**Computed lattice parameter b and lattice parameter c across crystals of space group Pbcn**

Table of lattice parameter b and lattice parameter c, calculated with CHGNet 0.3.0 in the chgnet package, covering 7 crystals of space group Pbcn.

| crystal | b (Å) | c (Å) |
|---|---|---|
| SnO2 | 5.82 | 5.329 |
| ZrO2 | 5.92 | 5.311 |
| Mo2C | 6.02 | 5.285 |
| ZnF2 | 5.81 | 5.237 |
| MgF2 | 5.64 | 5.124 |
| TiO2 | 5.59 | 4.927 |
| GeO2 | 5.40 | 4.847 |

There is a general tendency here for a larger lattice parameter c to go with a larger lattice parameter b. SnO2 goes against this: its lattice parameter c is larger than that of Mo2C (5.329 Å against 5.285 Å), yet its lattice parameter b of 5.82 Å is smaller than the 6.02 Å of Mo2C. Mo2C has the largest lattice parameter b, at 6.02 Å. GeO2 has the smallest, at 5.40 Å.